We look at the minimum direct gaps of 10 crystals that contain sulfur. The numbers are calculated, not measured. The method is PBE, and the program is SIESTA 5.4.2. These calculations use structures that were relaxed with PBEsol. The column for mean atomic mass comes from the chemical formula alone.

```
crystal,structure,mean atomic mass (u),minimum direct gap (eV)
LuTlS2,R-3m,110.9,2.47
Zn6SeS5,P3m1,52.6,2.02
Zn2SeS,Pmn2_1,60.4,1.93
Ba2YGaS5,Cmc2_1,66.0,1.67
Li6InAuS4,R-3,40.1,1.50
SnS2,Fd-3m,60.9,1.26
CrAg6GeS8,Pm,64.3,0.58
Zn2TeS,R3m,72.6,0.57
Ge4Te2SeS,Cm,82.1,0.50
FeS2,Pa-3,40.0,0.31
```

For these crystals, the minimum direct gap and the mean atomic mass appear unrelated. The range of the minimum direct gap runs from 0.31 eV for FeS2 to 2.47 eV for LuTlS2.